Entries: 8 crystals that contain oxygen. Columns: density, band gap and mean nearest-neighbour distance, as calculated with vdW-DF2 in SIESTA 5.4.2.

| crystal | density (g/cm³) | band gap (eV) | mean nearest-neighbour distance (Å) |
|---|---|---|---|
| ZnBe3O4 (Amm2) | 3.583 | 3.75 | 1.698 |
| ZnSiO3 (C2/m) | 4.541 | 2.51 | 1.796 |
| NaH2IO2 (Cmcm) | 3.406 | 2.07 | 1.973 |
| MgO (P4/mmm) | 2.102 | 1.56 | 2.023 |
| NaIO2F2 (Cmcm) | 3.757 | 3.10 | 2.051 |
| NaICl2O2 (Cmcm) | 3.182 | 1.47 | 2.241 |
| La2LuScO6 (P3m1) | 6.394 | 3.36 | 2.284 |
| BaSrZrHfO6 (Pmmm) | 6.373 | 3.28 | 2.295 |

Where the density is higher, the band gap is larger in most cases. The comparison between ZnSiO3 and ZnBe3O4 breaks the pattern. The density is 4.541 g/cm³ for ZnSiO3 and 3.583 g/cm³ for ZnBe3O4, but the band gap of ZnSiO3, 2.51 eV, is smaller than the 3.75 eV found for ZnBe3O4. The density is highest for La2LuScO6 and lowest for MgO, at 6.394 g/cm³ and 2.102 g/cm³.